# Calculated minimum optical phonon frequency, maximum zone-centre phonon frequency without LO shift and density for crystals of space group Fm-3m

We run PET-OMat-S calculations in UPET on 9 crystals of space group Fm-3m and collect their minimum optical phonon frequency, maximum zone-centre phonon frequency without LO shift and density in the table below.

| crystal | min. optical phonon at Γ (cm⁻¹) | max. phonon at Γ, no LO shift (cm⁻¹) | density (g/cm³) |
|---|---|---|---|
| Ca2CoWO6 | −210.52 | 877.26 | 5.622 |
| Y2ScAlO6 | −310.73 | 857.51 | 4.997 |
| Sr2ZrSnO6 | −158.07 | 800.36 | 5.626 |
| Ba2TaInO6 | 60.38 | 778.78 | 7.479 |
| SrFeRu2O6 | −305.16 | 713.88 | 6.069 |
| CoCu3 | 180.48 | 245.89 | 8.933 |
| Ni3Sn | 160.63 | 230.03 | 9.429 |
| WMo3 | 165.71 | 222.53 | 12.326 |
| NiAu7 | 32.67 | 158.61 | 17.455 |

Minimum optical phonon frequency and density tend to move together here: a higher minimum optical phonon frequency usually comes with a higher density. One exception shows up with CoCu3 and NiAu7: CoCu3 has the higher minimum optical phonon frequency (180.48 cm⁻¹ against 32.67 cm⁻¹), and still its density is lower, 8.933 g/cm³ against 17.455 g/cm³.

CoCu3 has the highest minimum optical phonon frequency in the table, 180.48 cm⁻¹, and Y2ScAlO6 has the lowest, −310.73 cm⁻¹. We get a mean minimum optical phonon frequency of −184.82 cm⁻¹ for the 5 crystals that contain oxygen and 134.87 cm⁻¹ for all the others.

Look at the phonon frequencies in this table. A negative number here stands for an imaginary frequency, and that tells us the structure is not stable in this form.